We calculated the density, mean nearest-neighbour distance and formation energy of 15 crystals that contain phosphorus with SevenNet-l3i5, using SevenNet. The table collects the results.

```json
[
  {"crystal": "GaPN2O", "structure": "Cm", "density (g/cm³)": 3.97, "mean nearest-neighbour distance (Å)": 1.659, "formation energy (eV/atom)": -0.85},
  {"crystal": "NbMnP", "structure": "Pnma", "density (g/cm³)": 7.47, "mean nearest-neighbour distance (Å)": 2.403, "formation energy (eV/atom)": -0.84},
  {"crystal": "V4P2C", "structure": "P-62m", "density (g/cm³)": 5.55, "mean nearest-neighbour distance (Å)": 2.135, "formation energy (eV/atom)": -0.80},
  {"crystal": "Al3P3N8", "structure": "P-6", "density (g/cm³)": 3.10, "mean nearest-neighbour distance (Å)": 1.682, "formation energy (eV/atom)": -0.78},
  {"crystal": "NbCrP", "structure": "Pnma", "density (g/cm³)": 7.09, "mean nearest-neighbour distance (Å)": 2.423, "formation energy (eV/atom)": -0.76},
  {"crystal": "Mn3FeCo4P4", "structure": "Pm", "density (g/cm³)": 7.17, "mean nearest-neighbour distance (Å)": 2.239, "formation energy (eV/atom)": -0.64},
  {"crystal": "CrP", "structure": "Pnma", "density (g/cm³)": 5.68, "mean nearest-neighbour distance (Å)": 2.304, "formation energy (eV/atom)": -0.61},
  {"crystal": "Fe2P", "structure": "P-62m", "density (g/cm³)": 7.08, "mean nearest-neighbour distance (Å)": 2.267, "formation energy (eV/atom)": -0.53},
  {"crystal": "BP", "structure": "wurtzite", "density (g/cm³)": 2.95, "mean nearest-neighbour distance (Å)": 1.964, "formation energy (eV/atom)": -0.42},
  {"crystal": "Cd2PCl", "structure": "R3m", "density (g/cm³)": 4.08, "mean nearest-neighbour distance (Å)": 2.546, "formation energy (eV/atom)": -0.42},
  {"crystal": "GaP", "structure": "wurtzite", "density (g/cm³)": 4.00, "mean nearest-neighbour distance (Å)": 2.383, "formation energy (eV/atom)": -0.41},
  {"crystal": "Ga4As3P", "structure": "Cm", "density (g/cm³)": 4.84, "mean nearest-neighbour distance (Å)": 2.434, "formation energy (eV/atom)": -0.35},
  {"crystal": "AlGa2In2As3P2", "structure": "Cm", "density (g/cm³)": 4.61, "mean nearest-neighbour distance (Å)": 2.464, "formation energy (eV/atom)": -0.35},
  {"crystal": "GaInAsP", "structure": "Cm", "density (g/cm³)": 4.82, "mean nearest-neighbour distance (Å)": 2.466, "formation energy (eV/atom)": -0.30},
  {"crystal": "Al2GaIn5Sb5P3", "structure": "Pm", "density (g/cm³)": 4.82, "mean nearest-neighbour distance (Å)": 2.598, "formation energy (eV/atom)": -0.18}
]
```

Crystals with a higher formation energy mostly have a larger mean nearest-neighbour distance too. NbMnP and BP are one counterexample. The formation energy of BP (−0.42 eV/atom) is higher than that of NbMnP (−0.84 eV/atom), but the mean nearest-neighbour distance of BP (1.964 Å) is smaller than that of NbMnP (2.403 Å). The mean nearest-neighbour distance ranges from 1.659 Å for GaPN2O up to 2.598 Å for Al2GaIn5Sb5P3.